### Crystals of four elements: maximum atomic spin moment, density of states near the Fermi level and degree of spin polarisation near the Fermi level

The table below lists the maximum atomic spin moment, density of states near the Fermi level and degree of spin polarisation near the Fermi level of 7 crystals of four elements, all calculated with PBEsol in the unnamed plane-wave code. The crystal structures used here had been relaxed beforehand with PBE.

```
crystal,structure,max. spin moment of an atom (μB),DOS within 0.2 eV of the Fermi level (states/eV per atom),degree of spin polarisation (%)
MnNiPd2O4,C2/m,2.48,0.51,9.9
NaLaRu2O6,Fm-3m,0.75,0.62,10.9
CoNiPd2O4,C2/m,0.60,0.48,30.0
BaLaRu2O6,Fm-3m,0.81,0.64,30.9
CaLaRu2O6,Fm-3m,0.74,0.61,31.6
CdCu2GeO4,P-3m1,0.19,0.51,32.6
BaCu2GeO4,P-3m1,0.12,0.66,47.4
```

Of the crystals in the table, MnNiPd2O4 has the largest maximum atomic spin moment, 2.48 μB, and BaCu2GeO4 the smallest, 0.12 μB. Here the degree of spin polarisation near the Fermi level and the maximum atomic spin moment tend to move in opposite directions. Not every pair follows this. Although BaLaRu2O6 has a higher degree of spin polarisation near the Fermi level than NaLaRu2O6 (30.9 % against 10.9 %), its maximum atomic spin moment is larger (0.81 μB against 0.75 μB).